**Minimum direct gap, volume per atom and density for a set of crystals of four elements**

Below are the minimum direct gap, volume per atom and density for 10 crystals of four elements, calculated with r2SCAN+rVV10 as implemented in the unnamed code.

| crystal | structure | minimum direct gap (eV) | volume per atom (Å³) | density (g/cm³) |
|---|---|---|---|---|
| Cd2SiGeO6 | R3 | 2.9 | 10.733 | 6.5 |
| HfSiSn2O8 | P2 | 3.3 | 10.771 | 7.3 |
| ScAl2InO6 | P2_1/c | 2.8 | 10.791 | 4.8 |
| ZrTiZn2O6 | R3 | 3.6 | 10.850 | 5.6 |
| MgSiGe2O5 | P3m1 | 0.4 | 12.968 | 4.0 |
| Zr3SnPb2O9 | P-3m1 | 2.6 | 14.347 | 7.3 |
| Ga2Cu2Se3S | C2 | 0.8 | 20.686 | 5.4 |
| Bi3SbTe3Se3 | Pm | 0.7 | 31.414 | 7.2 |
| Bi4Te4SeS | P2/m | 0.6 | 32.444 | 7.5 |
| La2BeSb2Se | P-6m2 | 0.9 | 35.753 | 4.7 |

La2BeSb2Se has the largest volume per atom in the table at 35.753 Å³, while Cd2SiGeO6 has the smallest at 10.733 Å³. As a rough rule in this table, the volume per atom is smaller for crystals whose minimum direct gap is larger, although not every pair follows it.

This does not hold for La2BeSb2Se and MgSiGe2O5: the minimum direct gap of La2BeSb2Se is larger (0.9 eV compared with 0.4 eV), but its volume per atom is larger, 35.753 Å³ against 12.968 Å³. The 4 crystals that contain selenium have a mean volume per atom of 30.074 Å³, against 11.743 Å³ for the rest.

As with any calculation of this kind, it remains open whether all of these crystals can be made, and some of them exist only on paper.